Calculations with PBE in Quantum ESPRESSO 7.5 supply the volume per atom, density and formation energy of 10 crystals that contain indium, and these values make up the table below. The mean atomic mass in the table is not a result of the calculations. It follows directly from the chemical formula.

\begin{tabular}{lrrrrr}
\hline
crystal & structure & volume per atom (Å³) & mean atomic mass (u) & density (g/cm³) & formation energy (eV/atom) \\
\hline
AlGaIn2Sb4 & Pmm2 & 33.21 & 101.67 & 5.1 & -0.13 \\
InAu2 & P6\_3/mmc & 19.63 & 169.59 & 14.3 & -0.10 \\
In5As2P3 & I-4m2 & 27.70 & 81.69 & 4.9 & -0.23 \\
Cs2InBiBrCl5 & I4mm & 39.10 & 84.68 & 3.6 & -1.44 \\
In6SbAs4P & R3 & 30.07 & 95.11 & 5.3 & -0.20 \\
Y3ScIn4O12 & R3 & 13.62 & 48.15 & 5.9 & -2.52 \\
LiIn2Cu3 & P-6m2 & 18.64 & 71.20 & 6.3 & 0.06 \\
Hf2InCuO6 & P4/mmm & 13.48 & 63.13 & 7.8 & -2.02 \\
TaInPb2O6 & P4/mmm & 14.19 & 80.62 & 9.4 & -1.78 \\
In3Ag3Sb2 & Pmm2 & 26.52 & 113.95 & 7.1 & 0.06 \\
\hline
\end{tabular}

Of the crystals in the table, Cs2InBiBrCl5 has the largest volume per atom, at 39.10 Å³, and Hf2InCuO6 the smallest, at 13.48 Å³. On the whole, crystals with a higher density have a smaller volume per atom. The tendency does not hold in every case. Compare InAu2 and Y3ScIn4O12: the former has the higher density (14.3 g/cm³ against 5.9 g/cm³), but its volume per atom is larger (19.63 Å³ against 13.62 Å³). Density is the mean atomic mass divided by the volume per atom. For InAu2 the volume per atom is larger than for Y3ScIn4O12, but the mean atomic mass is also larger, 169.59 u against 48.15 u, and by enough to make InAu2 the denser crystal. The 3 crystals that contain oxygen have a mean volume per atom of 13.76 Å³, the others one of 27.84 Å³.